### Table of point defects in crystals that contain yttrium with substitution energy and density of states near the Fermi level

9 point defects in crystals that contain yttrium, each with its substitution energy and density of states near the Fermi level. The numbers come from my PBEsol calculations in VASP.

| crystal | crystal structure | defect | substitution energy (eV) | DOS within 0.4 eV of the Fermi level (states/eV per atom) |
|---|---|---|---|---|
| Y2H2C | P-3m1 | N-doped, cell of 30 atoms | -3.333 | 0.204 |
| YNbB4 | Pmmm | Hf-doped, cell of 24 atoms | -0.682 | 0.136 |
| LaYZn5Pd5 | P3m1 | Ga-doped, cell of 36 atoms | -0.207 | 0.430 |
| SrYPb6 | Fm-3m | Ga-doped, cell of 32 atoms | 0.156 | 0.428 |
| LiYCu4 | F-43m | Cd-doped, cell of 24 atoms | 0.226 | 0.495 |
| YIr2 | cubic Laves | Co-doped, cell of 24 atoms | 0.634 | 0.770 |
| YCuAsP | P4/nmm | Hf-doped, cell of 32 atoms | 0.973 | 0.179 |
| YB6 | Pm-3m | Sc-doped, cell of 28 atoms | 1.106 | 0.134 |
| YSc2N3 | P-3m1 | Ge-doped, cell of 24 atoms | 6.333 | 0.182 |

The substitution energy is highest for Ge-doped YSc2N3, with 6.333 eV, and lowest for N-doped Y2H2C, with -3.333 eV. I find no clear relation between the density of states near the Fermi level and the substitution energy in this table. Hf-doped YCuAsP and Ge-doped YSc2N3 have nearly the same density of states near the Fermi level, 0.179 states/eV per atom and 0.182 states/eV per atom, but clearly different substitution energies: 0.973 eV and 6.333 eV. Defect energies are for neutral defects, with atoms exchanged with the pure elements.